**The defect formation energy and maximum shift of a host atom of point defects in crystals that contain tin**

Using PBEsol in GPAW 26.7.0, I worked out the defect formation energy and maximum shift of a host atom for 10 point defects in crystals that contain tin, and these calculated values make up the table below.

| crystal | crystal structure | defect | defect formation energy (eV) | max. shift of a host atom (Å) |
|---|---|---|---|---|
| Si3SnC4 | P-43m | Si-on-C antisite, cell of 32 atoms | 2.869 | 0.269 |
| Si3Ge5Sn2 | I-4m2 | Sn vacancy, cell of 29 atoms | 2.115 | 0.486 |
| FeRu2Sn | Heusler | Fe-on-Sn antisite, cell of 32 atoms | 1.130 | 0.102 |
| Cs2SnI3Cl3 | R3m | Cs vacancy (site 1 of 2), cell of 35 atoms | 4.435 | 0.306 |
| SiSnC2 | P3m1 | H interstitial, cell of 33 atoms | 2.010 | 0.201 |
| Li2AgSn | Heusler | Li-on-Sn antisite, cell of 32 atoms | 0.490 | 0.040 |
| SiGe2Sn | P-4m2 | Si vacancy, cell of 31 atoms | 2.113 | 0.455 |
| Si14GeSn | P-42m | Ge-on-Si antisite (site 4 of 5), cell of 32 atoms | 0.021 | 0.038 |
| SnC | P6_3mc | C vacancy (site 2 of 3), cell of 35 atoms | 2.150 | 0.100 |
| Si4Ge3Sn | P3m1 | Ge-on-Si antisite (next to 4 Ge), cell of 32 atoms | -0.067 | 0.046 |

The maximum shift of a host atom ranges from 0.038 Å for the Ge-on-Si antisite in Si14GeSn up to 0.486 Å for the Sn vacancy in Si3Ge5Sn2. Broadly speaking, the maximum shift of a host atom and the defect formation energy rise together, though there are some exceptions. One exception concerns the Sn vacancy in Si3Ge5Sn2 and the Si-on-C antisite in Si3SnC4. The maximum shift of a host atom is larger for the Sn vacancy in Si3Ge5Sn2 (0.486 Å) than for the Si-on-C antisite in Si3SnC4 (0.269 Å), while the defect formation energy of the Sn vacancy in Si3Ge5Sn2, at 2.115 eV, is lower than that of the Si-on-C antisite in Si3SnC4, at 2.869 eV. The defects are neutral, and their energies are given for atoms exchanged with the pure elements.